For this exercise I calculated the formation energy, density and volume per atom of 9 crystals that contain antimony with PET-OMAD-S, running UPET 0.3.1, and collected the results in the table below. The formula alone fixes the mean atomic mass, so this column does not depend on the calculations.

| crystal | structure | formation energy (eV/atom) | density (g/cm³) | volume per atom (Å³) | mean atomic mass (u) |
|---|---|---|---|---|---|
| AlIn2Sb2P | Imm2 | -0.123 | 5.020 | 29.281 | 88.52 |
| Ga2InSb2As | I-4m2 | -0.126 | 5.582 | 28.394 | 95.45 |
| ZnSiSb2 | R3m | 0.108 | 5.133 | 27.252 | 84.25 |
| Al3Sb2P | I-4m2 | -0.217 | 3.798 | 25.899 | 59.24 |
| InAlSb2 | R-3m | 0.014 | 6.338 | 25.239 | 96.33 |
| In3Sb2P | I4/mmm | 0.041 | 6.799 | 25.194 | 103.16 |
| In7Au4Sb | P-43m | -0.215 | 10.057 | 23.574 | 142.78 |
| ZrSb2 | Fddd | -0.509 | 8.225 | 22.528 | 111.58 |
| Ga6Sb2As3P | Cm | -0.006 | 6.221 | 20.411 | 76.47 |

No crystal in the table has a formation energy above that of ZnSiSb2 (0.108 eV/atom) or below that of ZrSb2 (-0.509 eV/atom). Sorting the table by formation energy does not bring the volume per atom values into any recognizable order.